# Computed formation energy and maximum atomic spin moment for crystals of space group I-4m2

Listed below are formation energy and maximum atomic spin moment of 10 crystals of space group I-4m2. Every value was calculated with PBEsol using VASP 6.6.1.

| crystal | formation energy (eV/atom) | max. spin moment of an atom (μB) |
|---|---|---|
| NbFeO4 | −2.13 | 3.67 |
| MnCoSb | −0.04 | 3.28 |
| K2LaNdO4 | −2.59 | 2.82 |
| FeCoNi2 | −0.02 | 2.58 |
| KMnIrAs2 | −0.38 | 2.35 |
| LuMnCoSi2 | −0.74 | 1.12 |
| BaCoPtAs2 | −0.63 | 0.97 |
| AlCoCuAg | 0.02 | 0.94 |
| LaCoAgSi2 | −0.52 | 0.92 |
| LaCoNiGe2 | −0.67 | 0.90 |

The formation energy is highest for AlCoCuAg (0.02 eV/atom) and lowest for K2LaNdO4 (−2.59 eV/atom). Comparing the maximum atomic spin moment with the formation energy row by row gives no clear pattern. Taking the 7 crystals that contain cobalt as one group, their mean formation energy is −0.37 eV/atom, against −1.70 eV/atom for the rest.